### Results for the maximum shift of a host atom, maximum gap near the Fermi level, outward shift of the neighbours and defect formation energy of oxygen vacancies

We calculated the maximum shift of a host atom, maximum gap near the Fermi level, outward shift of the neighbours and defect formation energy of 11 oxygen vacancies with PBEsol, using the unnamed code, and collected the results in the table below.

```
crystal       crystal structure                                               defect  max. shift of a host atom (Å)  max. gap near the Fermi level (eV)  mean outward shift of neighbours (Å)  defect formation energy (eV)
TaNbAl2O8                    Cm            O vacancy (site 4 of 8), cell of 35 atoms                           0.12                               2.573                                 -0.04                          6.29
NbAlO4                     Pbcn  O vacancy (next to 1 Al and 2 Nb), cell of 47 atoms                           0.20                               2.597                                  0.13                          6.09
ScAlIn2O6                 P-6m2           O vacancy (next to 3 Al), cell of 39 atoms                           0.05                               1.188                                  0.05                          5.99
PbTiO3                     P4mm            O vacancy (1-fold site), cell of 29 atoms                           0.54                               1.279                                  0.42                          4.96
Mg2AlInP2O10               P2_1           O vacancy (site 7 of 10), cell of 31 atoms                           0.65                               2.693                                  0.07                          3.89
Zr2HfGeO8                    Pm            O vacancy (site 4 of 8), cell of 23 atoms                           0.85                               3.472                                  0.12                          3.55
Sr2GaSbO6                  I4/m            O vacancy (4-fold site), cell of 39 atoms                           0.21                               1.539                                  0.00                          3.47
Ge2N2O                   Cmc2_1                          O vacancy, cell of 29 atoms                           0.30                               2.679                                 -0.27                          3.27
Li3AsO4                  Pmn2_1            O vacancy (site 3 of 3), cell of 31 atoms                           0.31                               3.471                                 -0.23                          3.23
K2O                antifluorite                          O vacancy, cell of 47 atoms                           0.20                               1.207                                  0.20                          1.28
K3NbO8                    I-42m            O vacancy (3-fold site), cell of 23 atoms                           0.76                               2.736                                 -0.76                          0.00
```

The maximum gap near the Fermi level ranged from 1.188 eV for the O vacancy in ScAlIn2O6 to 3.472 eV for the O vacancy in Zr2HfGeO8. The maximum shift of a host atom tended to rise with the maximum gap near the Fermi level. The tendency did not hold for the O vacancy in NbAlO4 compared with the O vacancy in PbTiO3: with a larger maximum gap near the Fermi level (2.597 eV against 1.279 eV), the O vacancy in NbAlO4 had a smaller maximum shift of a host atom, 0.20 Å against 0.54 Å. A close match in maximum gap near the Fermi level between the O vacancy in Mg2AlInP2O10 (2.693 eV) and the O vacancy in Ge2N2O (2.679 eV) was not reflected in the maximum shift of a host atom, which was 0.65 Å and 0.30 Å, respectively. The defects considered carried no charge, and their energies were given relative to the pure elements with which atoms were exchanged.